For 11 crystals of space group Pnnm we tabulate the density, lattice parameter c and mean nearest-neighbour distance. These are computed results, obtained with WC using SIESTA 5.4.2.

| crystal | density (g/cm³) | c (Å) | mean nearest-neighbour distance (Å) |
|---|---|---|---|
| RuB4 | 5.85 | 3.1268 | 1.814 |
| MoSb2 | 8.00 | 3.2115 | 2.717 |
| InSe | 6.25 | 4.1593 | 2.678 |
| CuAgSn2 | 8.20 | 4.3171 | 2.682 |
| WSb2 | 10.30 | 3.0272 | 2.754 |
| InS | 5.31 | 3.9847 | 2.547 |
| NiAs2 | 7.06 | 3.5263 | 2.346 |
| CrB4 | 4.35 | 2.8384 | 1.796 |
| NiCuSn2 | 8.55 | 4.0106 | 2.563 |
| FeB4 | 4.60 | 3.0085 | 1.771 |
| InTe | 6.83 | 4.4035 | 2.936 |

The mean nearest-neighbour distance and the density tend to rise together: a larger mean nearest-neighbour distance mostly goes with a higher density. The trend does not hold for InTe and NiCuSn2. Although the mean nearest-neighbour distance of InTe is larger (2.936 Å against 2.563 Å), its density of 6.83 g/cm³ is lower than the 8.55 g/cm³ of NiCuSn2. Consider InS 2.547 Å, InSe 2.678 Å, InTe 2.936 Å. Here a single element moves down its group, and with each step the mean nearest-neighbour distance becomes larger. The mean nearest-neighbour distance ranges from 1.771 Å for FeB4 up to 2.936 Å for InTe. With mean nearest-neighbour distances of 2.547 Å and 2.563 Å, InS and NiCuSn2 are close in this respect, yet the density is 5.31 g/cm³ for the one and 8.55 g/cm³ for the other.